**Density and volume per atom of crystals of the CsCl type**

In the table below, 11 crystals of the CsCl type are listed together with their density and volume per atom, which were calculated with PET-OMat-S using UPET. Unlike the other columns, the mean atomic mass was not calculated but derived from the formula.

\begin{tabular}{lrrr}
\hline
crystal & density (g/cm³) & mean atomic mass (u) & volume per atom (Å³) \\
\hline
FeW & 14.600 & 119.84 & 13.63 \\
InAg & 8.544 & 111.34 & 21.64 \\
AgRu & 11.078 & 104.47 & 15.66 \\
ZrTi & 5.775 & 69.55 & 20.00 \\
TiW & 11.985 & 115.85 & 16.05 \\
TiIn & 6.990 & 81.34 & 19.32 \\
HfIn & 11.058 & 146.66 & 22.02 \\
ZrIn & 7.613 & 103.02 & 22.47 \\
BaLi & 2.778 & 72.14 & 43.12 \\
TlBr & 7.094 & 142.14 & 33.27 \\
PtIr & 20.910 & 193.65 & 15.38 \\
\hline
\end{tabular}

As a rule, the crystals with the larger volume per atom are those with the lower density. This does not hold for HfIn and TiIn. The volume per atom of HfIn is larger (22.02 Å³ against 19.32 Å³), but its density is higher (11.058 g/cm³ against 6.990 g/cm³). Because density is the mean atomic mass divided by the volume per atom, the greater density of HfIn relative to TiIn is explained by its heavier atoms. Its mean atomic mass is 146.66 u, compared with 81.34 u for TiIn, which more than offsets its larger volume per atom. The tendency is also not followed by ZrIn and ZrTi. For ZrIn, the volume per atom (22.47 Å³) is larger than for ZrTi (20.00 Å³), but the density (7.613 g/cm³) is higher than for ZrTi (5.775 g/cm³). The higher density of ZrIn compared with ZrTi results from the mean atomic mass alone: 103.02 u for ZrIn against 69.55 u for ZrTi. The volume per atom of ZrIn is in fact larger, but density is mass per volume, and the difference in mass is the greater effect. Along TiIn 19.32 Å³, ZrIn 22.47 Å³, HfIn 22.02 Å³, where only one element moves down its group, the volume per atom does not follow a single direction. A similar volume per atom does not imply a similar density: AgRu and PtIr, at 15.66 Å³ and 15.38 Å³, have a density of 11.078 g/cm³ and 20.910 g/cm³ respectively. In this set, the volume per atom is largest for BaLi and smallest for FeW, with values of 43.12 Å³ and 13.63 Å³.